All entries are calculated values: the mean nearest-neighbour distance and surface energy of 10 films with (0001) faces that contain nickel, computed with SevenNet-0 using SevenNet 0.13.0.

```
crystal         crystal structure    film  mean nearest-neighbour distance (Å)  surface energy (J/m²)
In3Ni2(0001)                P-3m1   5.3 Å                                2.665                  0.668
Ni3Sn(0001)              P6_3/mmc   8.4 Å                                2.529                  1.211
HfNi3(0001)              P6_3/mmc  12.9 Å                                2.519                  1.713
Co2Ni(0001)             CdI2 type  12.0 Å                                2.484                  1.851
Fe2Ni9Pt(0001)              P-3m1   6.2 Å                                2.479                  1.990
Ni(0001)                      hcp  18.4 Å                                2.477                  1.668
MnFe2Ni9(0001)              P-3m1   6.1 Å                                2.472                  1.743
CoNi2(0001)             CdI2 type  18.0 Å                                2.467                  1.603
Ga3Ni2(0001)                P-3m1  14.8 Å                                2.450                  1.060
Ni2O3(0001)                  R-3c   4.4 Å                                1.859                  0.732
```

Surface energy and mean nearest-neighbour distance do not appear to be related in any clear way here. No crystal in the table exceeds the surface energy of Fe2Ni9Pt(0001) (1.990 J/m²), and none falls below that of In3Ni2(0001) (0.668 J/m²).